### Band gap, formation energy, density and mean nearest-neighbour distance computed for crystals that contain strontium

The band gap, formation energy, density and mean nearest-neighbour distance of 14 crystals that contain strontium are given in the table. All of them were obtained from calculations with revTPSS in VASP.

\begin{tabular}{lrrrr}
\hline
crystal & band gap (eV) & formation energy (eV/atom) & density (g/cm³) & mean nearest-neighbour distance (Å) \\
\hline
Sr2Bi (I4/mmm) & 0.000 & -0.81 & 5.410 & 3.44 \\
SrCaMg4Sb4 (C2/m) & 0.918 & -0.77 & 4.022 & 2.95 \\
Sr3PbO (Pm-3m) & 0.000 & -1.50 & 5.828 & 2.80 \\
SrCuAgGe2 (I-4m2) & 0.000 & -0.36 & 7.003 & 2.67 \\
SrCuPdGe2 (I-4m2) & 0.000 & -0.55 & 7.235 & 2.64 \\
SrZnCuGe2 (I-4m2) & 0.000 & -0.41 & 6.572 & 2.64 \\
Sr2LaNbO6 (I4/m) & 3.034 & -2.93 & 5.410 & 2.18 \\
Sr2NbBiO6 (I4/m) & 1.973 & -2.41 & 6.330 & 2.17 \\
Sr2NbSbO6 (I4/m) & 0.937 & -2.40 & 5.556 & 2.16 \\
Sr2SnO4 (I4/mmm) & 2.871 & -2.50 & 5.632 & 2.16 \\
Sr2ScNbO6 (I4/m) & 3.007 & -3.10 & 5.072 & 2.14 \\
Sr2ZnTeO6 (Fm-3m) & 1.386 & -2.06 & 6.062 & 2.12 \\
Sr2NbAlO6 (I4/m) & 2.866 & -2.99 & 5.387 & 2.09 \\
Sr2SiO4 (I4/mmm) & 4.221 & -2.91 & 5.224 & 2.04 \\
\hline
\end{tabular}

As a rough guide, the crystals whose band gap is larger are mostly the ones whose formation energy is lower. Compare SrCaMg4Sb4 with Sr3PbO: the band gap is 0.918 eV for SrCaMg4Sb4 and 0.000 eV for Sr3PbO, so SrCaMg4Sb4 has the larger band gap. Even so, its formation energy of −0.77 eV/atom is higher than the −1.50 eV/atom of Sr3PbO. The 9 crystals that contain oxygen have a mean band gap of 2.255 eV, the others one of 0.184 eV.